### Work function and mean nearest-neighbour distance of films with (001) faces that contain tin

Calculations with PBEsol in SIESTA 5.4.2 supplied the work function and mean nearest-neighbour distance shown for the 8 films with (001) faces that contain tin in this table.

```json
[
  {"crystal": "Au3Pd4Sn8(001)", "crystal structure": "–", "film": "10 Å, Pd at the surface", "work function (eV)": 4.476, "mean nearest-neighbour distance (Å)": 2.639},
  {"crystal": "Cu2AuSn(001)", "crystal structure": "Cmcm", "film": "8.8 Å", "work function (eV)": 4.516, "mean nearest-neighbour distance (Å)": 2.695},
  {"crystal": "CuAuSn(001)", "crystal structure": "I4/mmm", "film": "13.0 Å", "work function (eV)": 4.492, "mean nearest-neighbour distance (Å)": 2.704},
  {"crystal": "AuSn4(001)", "crystal structure": "Ccce", "film": "6.7 Å", "work function (eV)": 3.992, "mean nearest-neighbour distance (Å)": 2.723},
  {"crystal": "Ti3AlGaSn(001)", "crystal structure": "–", "film": "14 Å, Sn at the surface", "work function (eV)": 4.108, "mean nearest-neighbour distance (Å)": 2.751},
  {"crystal": "Au3Sn8Bi4(001)", "crystal structure": "–", "film": "10 Å, Bi at the surface", "work function (eV)": 3.820, "mean nearest-neighbour distance (Å)": 2.825},
  {"crystal": "Sn(001)", "crystal structure": "fcc", "film": "9.5 Å", "work function (eV)": 4.068, "mean nearest-neighbour distance (Å)": 3.258},
  {"crystal": "BaSn(001)", "crystal structure": "Cmcm", "film": "9.5 Å", "work function (eV)": 2.587, "mean nearest-neighbour distance (Å)": 3.266}
]
```

As a rule, though with exceptions, a crystal whose mean nearest-neighbour distance is larger has a smaller work function. Among the crystals that break the pattern are Cu2AuSn(001) and Au3Pd4Sn8(001), where a larger mean nearest-neighbour distance for Cu2AuSn(001) (2.695 Å against 2.639 Å) goes with a larger work function (4.516 eV against 4.476 eV). Although Sn(001) and BaSn(001) are almost equal in mean nearest-neighbour distance (3.258 Å and 3.266 Å), they differ markedly in work function (4.068 eV and 2.587 eV).